# Crystals that contain aluminium, with longitudinal speed of sound and elastic constant C33

Each of the 9 crystals that contain aluminium in this table has its longitudinal speed of sound and elastic constant C33 given, calculated with PBEsol in CP2K 2026.2.

| crystal | structure | longitudinal speed of sound (km/s) | C33 (GPa) |
|---|---|---|---|
| Al2GaN3 | P3m1 | 8.996 | 413 |
| GaAlP2 | R3m | 6.835 | 167 |
| TiNbAl2 | P4/mmm | 6.647 | 193 |
| AlWN2 | P3m1 | 6.548 | 571 |
| Al2GaInS6 | P-3m1 | 5.917 | 168 |
| Al3SbAs2 | P3m1 | 5.289 | 121 |
| GaAlAs2 | R3m | 5.269 | 141 |
| GaAlSb2 | R3m | 4.325 | 98 |
| ScAlSb2 | P4/mmm | 4.295 | 116 |

The elastic constant C33 ranges from 98 GPa for GaAlSb2 up to 571 GPa for AlWN2. Crystals with a higher elastic constant C33 mostly have a higher longitudinal speed of sound too. Compare AlWN2 and GaAlP2. The elastic constant C33 of AlWN2 is higher, 571 GPa against 167 GPa, but its longitudinal speed of sound is lower: 6.548 km/s against 6.835 km/s. Split the table: 3 crystals contain antimony. Their mean elastic constant C33 is 112 GPa, against 276 GPa for the rest. Down one group of the periodic table: GaAlP2 167 GPa, GaAlAs2 141 GPa, GaAlSb2 98 GPa. The elastic constant C33 goes down at each step.